For 11 crystals of four elements, the elastic constant C13 and volume per atom were calculated with SevenNet-l3i5, using SevenNet 0.13.0, and are listed in the table.

| crystal | structure | C13 (GPa) | volume per atom (Å³) |
|---|---|---|---|
| MnFeNi9Pt | P4mm | 165.6 | 11.36 |
| Mn3Ni3AsP2 | P-6 | 128.3 | 11.93 |
| CsKSn2Cl6 | P4/mmm | 9.5 | 35.13 |
| Nb2WCN2 | I4mm | 170.4 | 10.93 |
| Si5GeSnC5 | P3m1 | 109.1 | 12.79 |
| CsLaSb2O7 | P4/mmm | 41.6 | 16.39 |
| Ta2VCN2 | P3m1 | 157.4 | 10.38 |
| Ba2TiWO6 | P4/mmm | 102.5 | 13.86 |
| TaNbCrC3 | I4mm | 120.7 | 10.69 |
| CuPtIrRu | P4mm | 152.8 | 14.17 |
| Sr2AlBiO6 | P4/mmm | 59.4 | 13.47 |

The volume per atom ranges from 10.38 Å³ for Ta2VCN2 to 35.13 Å³ for CsKSn2Cl6. In most cases, a crystal whose volume per atom is larger has a lower elastic constant C13. Compare CuPtIrRu with Si5GeSnC5: the volume per atom is 14.17 Å³ for CuPtIrRu and 12.79 Å³ for Si5GeSnC5, so CuPtIrRu has the larger volume per atom. Its elastic constant C13, however, is higher, 152.8 GPa against 109.1 GPa. MnFeNi9Pt and TaNbCrC3 likewise depart from the pattern. The volume per atom is larger for MnFeNi9Pt (11.36 Å³) than for TaNbCrC3 (10.69 Å³), whereas the elastic constant C13 is higher for MnFeNi9Pt (165.6 GPa) than for TaNbCrC3 (120.7 GPa).